The mean nearest-neighbour distance, density and minimum direct gap shown here for 9 crystals of four elements come from PBE calculations run in SIESTA. No calculation is needed for the mean atomic mass, since the formula fixes it.

| crystal | mean nearest-neighbour distance (Å) | mean atomic mass (u) | density (g/cm³) | minimum direct gap (eV) |
|---|---|---|---|---|
| Ba2LaTaO6 (C2/m) | 2.199 | 69.05 | 6.9 | 3.6 |
| SiGeSn2O8 (I-4) | 1.818 | 38.84 | 6.1 | 0.9 |
| Al3Ga2In2Sb7 (I-4m2) | 2.737 | 93.03 | 4.8 | 0.2 |
| Al2Ga2As3P (R3m) | 2.464 | 56.14 | 4.0 | 1.0 |
| MgHgTeSe (Pmm2) | 2.688 | 107.87 | 5.7 | 0.6 |
| ScGa2InO6 (P3m1) | 2.041 | 39.52 | 5.4 | 1.7 |
| TaAlPb2O6 (P4/mmm) | 2.116 | 71.83 | 9.4 | 1.5 |
| Mg2Zn2Te3Se (Fmm2) | 2.630 | 80.14 | 4.3 | 1.5 |
| Li2TaAsO6 (R-3) | 1.910 | 36.57 | 6.1 | 2.7 |

Crystals with a larger mean nearest-neighbour distance tend to have a higher mean atomic mass as well. Al2Ga2As3P and TaAlPb2O6 go against the trend. With 2.464 Å against 2.116 Å, Al2Ga2As3P has the larger mean nearest-neighbour distance, yet its mean atomic mass of 56.14 u is lower than the 71.83 u of TaAlPb2O6.

Volumes from PBE tend to be a little larger than measured ones, which makes the densities slightly too low.